## Films that contain molybdenum: work function and density of states near the Fermi level

For 14 films that contain molybdenum, the work function and density of states near the Fermi level were calculated with PBEsol. The calculations were run in CP2K, and the results are collected in the table. The calculations were done on structures that had previously been relaxed with PBE.

| crystal | crystal structure | film | work function (eV) | DOS within 0.2 eV of the Fermi level (states/eV per atom) |
|---|---|---|---|---|
| Ti3MoN2(100) | Imm2 | 6.3 Å | 3.485 | 0.78 |
| NbMo(100) | Cmmm | 8.1 Å | 3.574 | 1.08 |
| Zr2NbMoC4(010) | C2/m | 8.0 Å | 3.626 | 0.39 |
| TaMoN(100) | P4/nmm | 7.7 Å | 4.057 | 0.68 |
| NbWMoC3(010) | Amm2 | 7.4 Å | 4.250 | 0.51 |
| NiMo(001) | – | 11 Å, Mo at the surface | 4.275 | 1.58 |
| Mo2SiGe(100) | P2_1 | 4.9 Å | 4.311 | 0.68 |
| VMo3Si2Ge2(100) | – | 10 Å, V at the surface | 4.316 | 0.81 |
| TiMoN2(10-10) | P-3m1 | 9.9 Å | 4.402 | 0.44 |
| WMoSi4(100) | C2/m | 11.8 Å | 4.585 | 0.43 |
| TaWMo2(010) | Cmm2 | 9.1 Å | 4.729 | 0.78 |
| HfMoP2(010) | Imm2 | 6.8 Å | 4.740 | 0.65 |
| WMoC2(10-10) | P-3m1 | 5.1 Å | 4.803 | 0.68 |
| IrMo(001) | Pmma | 9.7 Å | 5.263 | 0.92 |

Of all crystals in the table, Ti3MoN2(100) has the smallest work function (3.485 eV) and IrMo(001) the largest (5.263 eV). The work function cannot be told from the density of states near the Fermi level here, since no clear relation between the two is found. The 3 crystals that contain niobium have a mean work function of 3.817 eV, the others one of 4.451 eV.